## Distance to the site's neighbours, density of states near the Fermi level and change in volume per atom of point defects in crystals that contain zirconium

For 10 point defects in crystals that contain zirconium, the table gives the distance to the site's neighbours, density of states near the Fermi level and change in volume per atom. These values come from calculations with PBE, carried out in VASP.

| crystal | crystal structure | defect | mean distance to neighbours (Å) | DOS within 0.4 eV of the Fermi level (states/eV per atom) | change in volume (%) |
|---|---|---|---|---|---|
| SrZrIn6 | P4/mmm | 8.33% Al | 3.254 | 0.5 | −2.048 |
| ScZr | P3m1 | 20% W | 3.096 | 1.4 | −4.445 |
| ZrTe | NiAs type | Cl-doped, cell of 36 atoms | 2.875 | 0.5 | −1.065 |
| ZrAlNi | P-62m | 16.7% Ga | 2.847 | 0.6 | −0.272 |
| LaZr3Si4 | Pm | 16.7% Nb, −0.75% biaxial strain in the (001) plane | 2.768 | 0.4 | −1.320 |
| Zr3N2 | R-3c | 16.7% Sn | 2.703 | 0.4 | 4.733 |
| ZrAs | P6_3/mmc | 6.25% P | 2.579 | 0.3 | −0.641 |
| Zr4HfN5 | I4/m | Cl-doped, cell of 40 atoms | 2.554 | 0.4 | 2.631 |
| Zr2Hf2C3N | C2/m | 25% Nb, +0.8% biaxial strain in the (10-10) plane | 2.291 | 0.2 | −0.892 |
| ZrTiN2 | R-3m | Hf-doped, cell of 28 atoms | 2.205 | 0.4 | 1.572 |

- On the whole, crystals with a larger distance to the site's neighbours have a smaller change in volume per atom, though there are exceptions.
- One exception is Zr3N2 with 16.7% Sn compared with Zr2Hf2C3N with 25% Nb. Although the distance to the site's neighbours of Zr3N2 with 16.7% Sn is larger, at 2.703 Å against 2.291 Å, its change in volume per atom of 4.733 % is larger than the −0.892 % of Zr2Hf2C3N with 25% Nb.
- The largest change in volume per atom in the table belongs to Zr3N2 with 16.7% Sn, at 4.733 %, and the smallest to ScZr with 20% W, at −4.445 %.
- Averaged over the 4 crystals that contain nitrogen, the change in volume per atom comes to 2.011 %. For the remaining crystals the mean is −1.632 %.